## Shear modulus, formation energy and bulk modulus of crystals that contain tungsten

The table below gathers 14 crystals that contain tungsten and gives their shear modulus, formation energy and bulk modulus, all calculated with MACE-MPA-0 in MACE.

| crystal | structure | shear modulus (GPa) | formation energy (eV/atom) | bulk modulus (GPa) |
|---|---|---|---|---|
| Nb3W5 | Im-3m | 109.25 | -0.051 | 302 |
| Ta2WMoSi8 | C222 | 157.47 | -0.404 | 253 |
| V3WSi8 | Immm | 132.00 | -0.412 | 210 |
| WMoN2 | C2/m | 221.94 | -0.304 | 445 |
| Ta2WSi6 | C222 | 174.62 | -0.428 | 277 |
| WMo3N4 | P3m1 | 213.80 | -0.371 | 434 |
| Ta3CoW2Mo3 | R3 | 90.03 | 0.010 | 262 |
| W2P3 | P-6m2 | 80.64 | -0.323 | 225 |
| AgW2 | Fmmm | 41.03 | 0.430 | 155 |
| NbCo6W | P-6m2 | 111.81 | -0.103 | 249 |
| Ti2W3 | C2/m | 72.12 | -0.037 | 210 |
| Ti2TaAlW4 | P4/mmm | 44.77 | 0.060 | 185 |
| TiTaWN3 | Pm | 133.94 | -0.969 | 336 |
| WSn2 | P6_422 | 45.66 | 0.537 | 102 |

At one end of the range stands WSn2, whose formation energy of 0.537 eV/atom is the highest here. At the other end is TiTaWN3, with -0.969 eV/atom. Broadly speaking, a higher shear modulus goes hand in hand with a lower formation energy in this table. The trend does not always hold. WMoN2 has a higher shear modulus than V3WSi8 (221.94 GPa against 132.00 GPa), yet its formation energy is higher: -0.304 eV/atom compared with -0.412 eV/atom. Averaged over the 3 crystals that contain nitrogen, the formation energy comes to -0.548 eV/atom. The remaining crystals average -0.066 eV/atom.